# Calculated distance to the site's neighbours and change in volume per atom for point defects in crystals that contain gallium

Each row is one of 13 point defects in crystals that contain gallium. The columns give distance to the site's neighbours and change in volume per atom. Every value was calculated with GFN1-xTB, using tblite.

| crystal | crystal structure | defect | mean distance to neighbours (Å) | change in volume (%) |
|---|---|---|---|---|
| Al4Ga2As5P | P3m1 | Te-doped, cell of 36 atoms | 2.64 | 2.757 |
| Ga2AsP | R3m | 25% Si | 2.52 | 2.257 |
| GaAlAs2 | I-4m2 | Se-doped, cell of 32 atoms | 2.52 | 1.931 |
| Al3GaAsP3 | Pmm2 | Cd-doped, cell of 32 atoms | 2.67 | 1.734 |
| AlGa2As3 | Cm | 16.7% S | 2.49 | 1.372 |
| Ga3InAs4 | R3m | Sn-doped, cell of 48 atoms | 2.61 | 1.359 |
| Ga4As3P | R3m | Zn-doped, −0.5% biaxial strain in the (0001) plane, cell of 32 atoms | 2.51 | 0.276 |
| Ga8SbAs7 | R3m | In-doped, cell of 48 atoms | 2.67 | -0.029 |
| AlGa2In2As5 | R3m | Hg-doped, cell of 30 atoms | 2.59 | -0.276 |
| GaInAsP | R3m | Al-doped, cell of 28 atoms | 2.38 | -0.632 |
| GaAs | zinc blende | Be-doped, cell of 54 atoms | 2.36 | -2.136 |
| Ga6SbAs5 | P31m | Be-doped, cell of 36 atoms | 2.35 | -2.960 |
| Al5GaAs6 | Pmm2 | C-doped, cell of 24 atoms | 2.07 | -4.460 |

The trend is positive. A larger change in volume per atom usually comes with a larger distance to the site's neighbours. Ga2AsP with 25% Si and In-doped Ga8SbAs7 form an exception. Ga2AsP with 25% Si has a larger change in volume per atom (2.257 % against -0.029 %). Its distance to the site's neighbours is smaller all the same (2.52 Å against 2.67 Å).